# Data on transverse speed of sound and mean nearest-neighbour distance for crystals of space group P4/nmm

The table lists the transverse speed of sound and mean nearest-neighbour distance of 18 crystals of space group P4/nmm, calculated with PBE in the unnamed plane-wave code.

```json
[
  {"crystal": "TaPO5", "transverse speed of sound (km/s)": 3.426, "mean nearest-neighbour distance (Å)": 1.62},
  {"crystal": "NbCr2WN2", "transverse speed of sound (km/s)": 3.614, "mean nearest-neighbour distance (Å)": 2.07},
  {"crystal": "SrClF", "transverse speed of sound (km/s)": 2.426, "mean nearest-neighbour distance (Å)": 2.72},
  {"crystal": "ScInN2", "transverse speed of sound (km/s)": 4.203, "mean nearest-neighbour distance (Å)": 2.25},
  {"crystal": "LuHS", "transverse speed of sound (km/s)": 2.748, "mean nearest-neighbour distance (Å)": 2.44},
  {"crystal": "NdHS", "transverse speed of sound (km/s)": 2.750, "mean nearest-neighbour distance (Å)": 2.55},
  {"crystal": "ZrCoP2", "transverse speed of sound (km/s)": 3.736, "mean nearest-neighbour distance (Å)": 2.44},
  {"crystal": "NbPO5", "transverse speed of sound (km/s)": 3.588, "mean nearest-neighbour distance (Å)": 1.60},
  {"crystal": "WSiAs", "transverse speed of sound (km/s)": 2.801, "mean nearest-neighbour distance (Å)": 2.58},
  {"crystal": "ZrSiTe", "transverse speed of sound (km/s)": 2.370, "mean nearest-neighbour distance (Å)": 2.79},
  {"crystal": "MoSiAs", "transverse speed of sound (km/s)": 3.458, "mean nearest-neighbour distance (Å)": 2.57},
  {"crystal": "YInN2", "transverse speed of sound (km/s)": 3.777, "mean nearest-neighbour distance (Å)": 2.31},
  {"crystal": "ZrNiP2", "transverse speed of sound (km/s)": 3.634, "mean nearest-neighbour distance (Å)": 2.46},
  {"crystal": "WO3", "transverse speed of sound (km/s)": 3.595, "mean nearest-neighbour distance (Å)": 1.83},
  {"crystal": "CaClF", "transverse speed of sound (km/s)": 2.753, "mean nearest-neighbour distance (Å)": 2.57},
  {"crystal": "ZrHfN2", "transverse speed of sound (km/s)": 3.847, "mean nearest-neighbour distance (Å)": 2.27},
  {"crystal": "LaHS", "transverse speed of sound (km/s)": 2.755, "mean nearest-neighbour distance (Å)": 2.65},
  {"crystal": "LaClO", "transverse speed of sound (km/s)": 2.467, "mean nearest-neighbour distance (Å)": 2.66}
]
```

In most cases, the transverse speed of sound is lower where the mean nearest-neighbour distance is larger. ZrCoP2 departs from this trend: its mean nearest-neighbour distance of 2.44 Å exceeds the 1.62 Å of TaPO5, yet its transverse speed of sound of 3.736 km/s is higher than the 3.426 km/s of TaPO5. The 4 crystals that contain nitrogen have a mean transverse speed of sound of 3.860 km/s, the others one of 3.036 km/s. With 4.203 km/s, ScInN2 shows the highest transverse speed of sound. ZrSiTe shows the lowest, with 2.370 km/s. LuHS (mean nearest-neighbour distance 2.44 Å, transverse speed of sound 2.748 km/s) and ZrNiP2 (mean nearest-neighbour distance 2.46 Å, transverse speed of sound 3.634 km/s) match in mean nearest-neighbour distance but not in transverse speed of sound.